## Crystals that contain sulfur and their calculated Debye temperature, Poisson's ratio and band gap

For 10 crystals that contain sulfur, we calculated the Debye temperature, Poisson's ratio and band gap with PBEsol, using Quantum ESPRESSO. The results are collected in the table below.

| crystal | elastic Debye temperature (K) | Poisson's ratio | band gap (eV) |
|---|---|---|---|
| HfCu2HgS4 (I-42m) | 191.0 | 0.4084 | 0.616 |
| ZnCd3TeSe2S (Amm2) | 192.5 | 0.3542 | 0.000 |
| K8SeS3 (Pm-3m) | 226.3 | 0.2902 | 2.296 |
| Ba4S3O (Pm-3m) | 263.1 | 0.2636 | 1.460 |
| Y4Se3S (Pm-3m) | 300.9 | 0.3199 | 0.000 |
| BaSr3S4 (Pm-3m) | 309.4 | 0.2439 | 2.120 |
| Na8SeS3 (Pm-3m) | 331.6 | 0.2443 | 2.275 |
| Li8SeS3 (Pm-3m) | 517.5 | 0.1876 | 2.919 |
| Be4SeS3 (P-43m) | 617.6 | 0.2231 | 2.433 |
| FeS2 (Pa-3) | 758.9 | 0.1729 | 0.252 |

As a rule, though not without exceptions, the crystals with the higher Debye temperatures show the lower Poisson's ratios. An example that departs from the trend is Y4Se3S. Its Debye temperature of 300.9 K lies above the 226.3 K of K8SeS3, yet its Poisson's ratio is higher: 0.3199 against 0.2902. In the series Li8SeS3 517.5 K, Na8SeS3 331.6 K, K8SeS3 226.3 K, only one element changes, moving down a group of the periodic table, and the Debye temperature falls at each step.

With PBEsol, calculated band gaps usually fall below the measured values.